### Sheets that contain molybdenum and their computed mean nearest-neighbour distance and layer spacing

For 13 sheets that contain molybdenum, we calculated mean nearest-neighbour distance and layer spacing with MACE-MPA-0+D3(BJ) as implemented in MACE 0.3.16, and the results are collected below.

| crystal | form | mean nearest-neighbour distance (Å) | layer spacing (Å) |
|---|---|---|---|
| WMoS4 | 3 layers | 2.4032 | 6.1961 |
| MoTeS | parallel, S over a hollow | 2.5234 | 6.6442 |
| Mo2SeS3 | 3 layers | 2.4286 | 6.1814 |
| W2MoSe3S3 | 2 layers | 2.4486 | 6.3807 |
| W2MoS6 | 2 layers | 2.4029 | 6.0642 |
| Mo3Te2S4 | 2 layers | 2.4767 | 6.4458 |
| WMoSe4 | 4 layers | 2.5317 | 6.5889 |
| MoS2 | 3 layers | 2.4106 | 6.0658 |
| WMoSe2S2 | 2 layers | 2.4478 | 6.3655 |
| WMoTe4 | 2 layers | 2.7115 | 7.0147 |
| WMo2Se6 | 2 layers | 2.5331 | 6.5421 |
| Mo3Te2Se3S | 2 layers | 2.5321 | 6.7397 |
| MoSe2 | parallel, Se over Mo | 2.5347 | 6.5226 |

The layer spacing and the mean nearest-neighbour distance tend to go up together: where the layer spacing is larger, the mean nearest-neighbour distance is mostly larger as well. Look at MoTeS and MoSe2 to see that the rule is not strict: MoTeS has a larger layer spacing (6.6442 Å against 6.5226 Å), but a smaller mean nearest-neighbour distance (2.5234 Å against 2.5347 Å).